Electron affinity, ionisation energy and band gap of films that contain titanium

This table covers 10 films that contain titanium. Listed are electron affinity, ionisation energy and band gap, calculated at the PBE level with VASP. Before the calculations, each structure was relaxed with PBEsol.

\begin{tabular}{lrrrrr}
\hline
crystal & crystal structure & film & electron affinity (eV) & ionisation energy (eV) & band gap (eV) \\
\hline
Sr2TiO4(001) & I4/mmm & 18.8 Å & 1.99 & 4.018 & 2.0 \\
TiInF4(110) & P-43m & 7.2 Å & 2.93 & 3.104 & 0.2 \\
HfTiO4(100) & – & 8 Å, O at the surface & 3.78 & 6.828 & 3.0 \\
MgTiO3(11-20) & R-3 & 10.1 Å & 3.89 & 6.841 & 3.0 \\
TiSiGeC(11-20) & P3m1 & 5.4 Å & 4.12 & 4.642 & 0.5 \\
Ti2CO2(100) & I-4m2 & 9.8 Å & 4.14 & 4.336 & 0.2 \\
Cs2TiCl6(111) & Fm-3m & 17.6 Å & 4.28 & 6.593 & 2.3 \\
Hf2Ti2SeO7(100) & – & 8 Å, Se at the surface & 4.37 & 6.974 & 2.6 \\
TiSiO4(100) & Cmmm & 6.2 Å & 4.61 & 7.775 & 3.2 \\
TiO2(001) & P2\_1/c & 4.9 Å & 4.61 & 7.452 & 2.8 \\
\hline
\end{tabular}

Values of ionisation energy range from 3.104 eV for TiInF4(110) to 7.775 eV for TiSiO4(100). Band gap and ionisation energy tend to rise together: where band gap is larger, ionisation energy is usually higher. Compare HfTiO4(100) and Hf2Ti2SeO7(100): HfTiO4(100) has the larger band gap (3.0 eV, 2.6 eV), yet its ionisation energy of 6.828 eV is lower than that of Hf2Ti2SeO7(100), 6.974 eV. Averaged over the 7 crystals that contain oxygen, ionisation energy is 6.318 eV. Over the other crystals it is 4.780 eV.